## Worked example: the mean nearest-neighbour distance and density of crystals that contain tellurium

The following table gives calculated values for the mean nearest-neighbour distance and density of 18 crystals that contain tellurium. The calculations were carried out in UPET 0.3.1 with PET-OMat-S. The mean atomic mass given in the table is not a result of the calculations. It follows directly from the chemical formula.

```
crystal       structure  mean nearest-neighbour distance (Å)  density (g/cm³)  mean atomic mass (u)
MoTe2O9           P-3m1                               1.9039            4.931                 41.26
Cu3TeSe2           P3m1                               2.4590            6.168                 79.36
MgZnCd2Te2S2         P1                               2.5249            4.622                 79.23
Mg2Zn2Te2SeS         Pm                               2.5323            4.126                 68.20
Mg6Te2SeS3         P3m1                               2.5413            2.934                 48.02
Al2CuAsTe2        I-4m2                               2.5417            4.692                 74.61
Sr2CdTeS6          I4/m                               2.5987            3.930                 60.76
YCuTe2             P3m1                               2.7236            5.941                101.91
ZnCd7Te8           P3m1                               2.8317            5.476                117.07
GeTe                R3m                               2.8404            5.866                100.11
Cd2Sn2TeS3         Pmmm                               2.8513            5.721                 85.75
ScTe          NiAs type                               2.9618            5.514                 86.28
Mg3ZnTe4          Pm-3m                               2.9680            5.150                 81.09
Cd2Hg2Te3Se        Pmmm                               2.9912            8.130                135.97
Ge2Sn2Te3Se      P4/mmm                               3.0101            6.075                105.56
Ge3SnTe4           Cmmm                               3.0197            6.164                105.88
MgCdTe2           P-6m2                               3.0232            5.807                 97.98
Sn2Pb3Te3Se2       I4mm                               3.0573            7.127                139.98
```

In most cases, a crystal whose mean nearest-neighbour distance is larger also has a mean atomic mass that is higher. Not every crystal fits this picture. For Mg3ZnTe4 the mean nearest-neighbour distance is 2.9680 Å, which is larger than the 2.7236 Å of YCuTe2, but for YCuTe2 the mean atomic mass is 101.91 u, and that of Mg3ZnTe4, 81.09 u, is lower. The same kind of deviation appears for MgCdTe2 and ZnCd7Te8. The mean nearest-neighbour distance is larger for MgCdTe2 (3.0232 Å) than for ZnCd7Te8 (2.8317 Å), and yet MgCdTe2 has the lower mean atomic mass, 97.98 u compared with 117.07 u. Compare ScTe with Cd2Hg2Te3Se. With a mean nearest-neighbour distance of 2.9618 Å and 2.9912 Å respectively, they are very close in this respect, whereas the mean atomic mass is 86.28 u for ScTe and 135.97 u for Cd2Hg2Te3Se.